Band gaps in crystals of two elements

Here we compare band gaps for 7 crystals of two elements. The values come from calculations with r2SCANh, run in VASP. Structure relaxation was done separately, with r2SCAN. Mean atomic mass needs no calculation. The formula alone gives it.

| crystal | structure | band gap (eV) | mean atomic mass (u) |
|---|---|---|---|
| SiGe7 | Pmn2_1 | 0.71 | 67.06 |
| InP | zinc blende | 1.52 | 72.90 |
| Ag2O | Pn-3m | 0.97 | 77.25 |
| ZnO | wurtzite | 2.11 | 40.69 |
| TiO2 | P6_222 | 4.79 | 26.62 |
| SiGe | P-6m2 | 0.99 | 50.36 |
| InSb | zinc blende | 0.44 | 118.29 |

Compare the two ends. TiO2 shows the largest band gap, 4.79 eV. InSb shows the smallest band gap, 0.44 eV. Band gap and mean atomic mass tend to move in opposite directions. Where the band gap is larger, the mean atomic mass is mostly lower. Not every crystal fits. InP has a larger band gap than SiGe7 (1.52 eV against 0.71 eV), but a higher mean atomic mass (72.90 u against 67.06 u). Of the crystals listed, 3 contain oxygen. On average their band gap is 2.62 eV, against 0.92 eV for the rest.